# Calculated density, elastic constant C44, lattice parameter a and Debye temperature of crystals with the rock-salt structure that contain sulfur

Using UPET 0.3.1 at the PET-MAD-S 1.6 level, we have calculated the density, elastic constant C44, lattice parameter a and Debye temperature of 9 crystals with the rock-salt structure that contain sulfur. The results are collected in the table below.

| crystal | density (g/cm³) | C44 (GPa) | a (Å) | elastic Debye temperature (K) |
|---|---|---|---|---|
| GaS | 4.81 | 37 | 5.1980 | 355.00 |
| GeS | 4.37 | 21 | 5.4187 | 351.13 |
| MgS | 2.65 | 57 | 5.2072 | 578.66 |
| LuS | 8.86 | 29 | 5.3734 | 304.36 |
| LaS | 5.55 | 29 | 5.8943 | 318.38 |
| YS | 4.74 | 21 | 5.5336 | 356.75 |
| SnS | 5.06 | 17 | 5.8279 | 267.99 |
| PbS | 7.42 | 16 | 5.9831 | 213.93 |
| InS | 5.45 | 20 | 5.6369 | 250.80 |

LuS shows the highest density of the set (8.86 g/cm³). At the other end lies MgS, with 2.65 g/cm³. In broad terms, the density tends to be lower where the Debye temperature is higher. One exception is LuS relative to InS. The Debye temperature is 304.36 K for LuS and 250.80 K for InS, but the density of LuS, 8.86 g/cm³, is higher than the 5.45 g/cm³ of InS. The series GeS 4.37 g/cm³, SnS 5.06 g/cm³, PbS 7.42 g/cm³ differs only in one element, taken from successive rows of the same group, and shows a steady increase in the density.